Here are refractive index, minimum optical phonon frequency and mean nearest-neighbour distance for 12 crystals of space group C2/m. Every value was calculated with PBE, using VASP 6.6.1.

```
crystal    long-wavelength refractive index  min. optical phonon at Γ (cm⁻¹)  mean nearest-neighbour distance (Å)
CsLuS2O8                                1.5                           -53.31                                 1.69
Al2O3                                   1.8                           189.30                                 1.80
Ta2O5                                   1.9                            97.63                                 1.89
HfSi3O8                                 2.0                            51.12                                 1.82
ZrSi3O8                                 2.0                           -86.70                                 1.82
Nb2O5                                   2.1                           104.95                                 1.86
TiSi3O8                                 2.1                           125.62                                 1.80
Sr2P2CCl2                               2.2                            47.18                                 2.38
TiGe3O8                                 2.3                           109.70                                 1.91
Y3InN4                                  3.0                            91.11                                 2.42
Y2ScInN4                                3.1                           104.96                                 2.35
Sc3InN4                                 3.1                           128.75                                 2.24
```

In general, a higher refractive index comes with a larger mean nearest-neighbour distance in this table. TiSi3O8 goes against this: its refractive index is higher than that of Ta2O5 (2.1 against 1.9), yet its mean nearest-neighbour distance is smaller, 1.80 Å against 1.89 Å. For the 3 entries that contain indium, the mean refractive index comes to 3.1. The remaining crystals average 2.0.

In the table above, any negative phonon frequency should be read as an imaginary one. That tells you the structure is not stable as it stands.